### Data on densities of states near the Fermi level for crystals of two elements

The table lists densities of states near the Fermi level for 10 crystals of two elements, calculated with PBE in FLEUR. All structures had been relaxed with PBEsol before these calculations. Unlike the other quantities, the mean atomic mass requires no calculation beyond the formula.

| crystal | structure | mean atomic mass (u) | DOS within 0.2 eV of the Fermi level (states/eV per atom) |
|---|---|---|---|
| Mg7Al | P-6m2 | 25 | 0.41 |
| Al4Ag | I4/mmm | 43 | 0.33 |
| Nb2N3 | P-3m1 | 46 | 0.36 |
| ZnCu5 | P-3m1 | 64 | 0.30 |
| AlIn | Fd-3m | 71 | 0.48 |
| NbZn2 | cubic Laves | 75 | 0.39 |
| CaCd2 | I4/mmm | 88 | 0.43 |
| AlPt | CsCl type | 111 | 0.33 |
| NiPt | CsCl type | 127 | 1.61 |
| AuSn | NiAs type | 158 | 0.31 |

A relation between mean atomic mass and density of states near the Fermi level cannot be made out from these values. The density of states near the Fermi level is highest for NiPt (1.61 states/eV per atom) and lowest for ZnCu5 (0.30 states/eV per atom).